For 12 crystals that contain bismuth, the minimum direct gaps were calculated with rSCAN, using GPAW 26.7.0, and the results are collected in the table. Structural relaxation was not part of these runs. It had been done before, with PBEsol. The mean atomic mass in the table is not a calculated result but follows directly from the formula.

```
crystal        structure  minimum direct gap (eV)  mean atomic mass (u)
LaScInBiO6            Pm                    2.382                    60
ZrCoBi      half-Heusler                    1.929                   120
KLiBi2O6              R3                    0.498                    56
ZrPbBi2O6          I-42m                    0.406                    81
TiCoBi      half-Heusler                    1.812                   105
Al4BiSbP2           Pmm2                    0.612                    63
In3BiO6               R3                    2.666                    65
NaBiSe2              R3m                    1.788                    97
Bi3AsS3              R3m                    1.670                   114
NaLiBi2O6             R3                    0.970                    54
Ga2InBiO6          P-3m1                    2.161                    56
HfCoBi      half-Heusler                    1.881                   149
```

The largest minimum direct gap in this set belongs to In3BiO6 (2.666 eV) and the smallest to ZrPbBi2O6 (0.406 eV). Sorting by mean atomic mass does not put the minimum direct gap values into any recognisable order. A mean minimum direct gap of 2.403 eV is found for the 3 crystals that contain indium, compared with 1.285 eV for all others. Replacing one element by the next in its group, as in TiCoBi 1.812 eV, ZrCoBi 1.929 eV, HfCoBi 1.881 eV, changes the minimum direct gap without a consistent direction.